Crystals that contain carbon and their densities of states near the Fermi level

Listed here are 20 crystals that contain carbon with their densities of states near the Fermi level. The values come from calculations with r2SCAN, run in VASP. Relaxed structures served as input, obtained beforehand with PBE. Only the formula is needed for the mean atomic mass, which is therefore not a result of the calculations.

| crystal | DOS within 0.2 eV of the Fermi level (states/eV per atom) | mean atomic mass (u) |
|---|---|---|
| Ti4CN3 (Cmmm) | 0.364 | 30.69 |
| V2AlC (P6_3/mmc) | 0.561 | 35.22 |
| Si4Ge3C3 (Imm2) | 0.179 | 36.63 |
| ScPdC2 (P4/nmm) | 0.367 | 43.85 |
| K2Ge2CS (P3m1) | 0.653 | 44.59 |
| Nb2VCN2 (P-3m1) | 0.632 | 46.13 |
| HfTi2CN2 (I4/mmm) | 0.370 | 52.37 |
| Cd2Fe3Ni3C2 (P4mm) | 0.720 | 59.25 |
| Cd2Co6CN (P4/mmm) | 0.545 | 60.44 |
| LuNi2P2C (I4/mmm) | 0.492 | 61.05 |
| TiWC2 (R-3m) | 0.302 | 63.93 |
| HfMo2SiC2 (P3m1) | 0.742 | 70.42 |
| HfNbC2 (R-3m) | 0.305 | 73.85 |
| VInSnC (P3m1) | 0.488 | 74.12 |
| Zr2Hf3C2N3 (R3m) | 0.227 | 78.40 |
| ZrHf3CN3 (R3m) | 0.279 | 85.09 |
| ZrTa3C4 (Pmm2) | 0.710 | 85.26 |
| ZrTa4C5 (R-3m) | 0.268 | 87.51 |
| Hf5CN4 (I4/m) | 0.262 | 96.05 |
| Ta4AlInC2 (P-6m2) | 0.375 | 111.20 |

Across these crystals, mean atomic masses and densities of states near the Fermi level vary without evident connection.